**Values of formation energy, band gap and volume per atom for crystals that contain cadmium**

The formation energy, band gap and volume per atom shown here for 10 crystals that contain cadmium come from SCAN calculations run in GPAW.

| crystal | structure | formation energy (eV/atom) | band gap (eV) | volume per atom (Å³) |
|---|---|---|---|---|
| CaCdAsI | P-6m2 | -0.7220 | 0.0 | 34.361 |
| Cd2TeSe | P3m1 | -0.5717 | 0.6 | 31.470 |
| Cd3TeSe2 | I-4m2 | -0.6161 | 0.8 | 30.398 |
| CaCdAsCl | P-6m2 | -1.2474 | 0.2 | 28.338 |
| AlCdCuHgSe4 | I-4 | -0.5897 | 0.4 | 24.883 |
| Zn2Cd2SeS3 | P3m1 | -0.8199 | 1.6 | 22.956 |
| Mg2CdAs2 | P-3m1 | -0.4570 | 0.6 | 21.899 |
| Cd2Pt | antifluorite | -0.3126 | 0.0 | 21.110 |
| CdAg2Ge | Heusler | 0.1484 | 0.0 | 18.330 |
| ZrCdCu2 | Heusler | -0.2268 | 0.0 | 15.792 |

The largest volume per atom in the table belongs to CaCdAsI, at 34.361 Å³, and the smallest volume per atom belongs to ZrCdCu2, at 15.792 Å³. Crystals with a larger volume per atom tend to have a lower formation energy. Not every pair fits. The volume per atom of Cd2TeSe is larger than that of Zn2Cd2SeS3 (31.470 Å³ against 22.956 Å³), and still the formation energy of Cd2TeSe is higher (-0.5717 eV/atom against -0.8199 eV/atom).